Each row below is one of 9 crystals of space group P31m that contain phosphorus, with its lattice parameter c, formation energy and volume per atom as calculated by VASP using PBE.

```
crystal         c (Å)  formation energy (eV/atom)  volume per atom (Å³)
Al6Sb3As2P     6.9132                      -0.290                26.266
In6Sb3As2P     7.4082                      -0.138                32.430
B6Sb3As2P      5.8465                       0.216                15.750
Al2GaIn3As3P3  6.8151                      -0.307                24.942
B6Sb2PN3       5.2325                       0.506                10.963
Ga6Sb3AsP2     6.8752                      -0.203                25.773
Ga6Sb3As2P     6.9178                      -0.207                26.308
Al5GaAs3P3     6.5187                      -0.511                22.176
Al5InP6        6.4632                      -0.558                21.660
```

Of all entries, Al5InP6 has the lowest formation energy and B6Sb2PN3 the highest, at -0.558 eV/atom and 0.506 eV/atom respectively. We see no clear connection between volume per atom and formation energy across these crystals.

There is no consistent trend in the formation energy through B6Sb3As2P 0.216 eV/atom, Al6Sb3As2P -0.290 eV/atom, Ga6Sb3As2P -0.207 eV/atom, In6Sb3As2P -0.138 eV/atom, even though only one element changes, down a single group. The 4 crystals that contain aluminium have a mean formation energy of -0.416 eV/atom. The others average 0.035 eV/atom.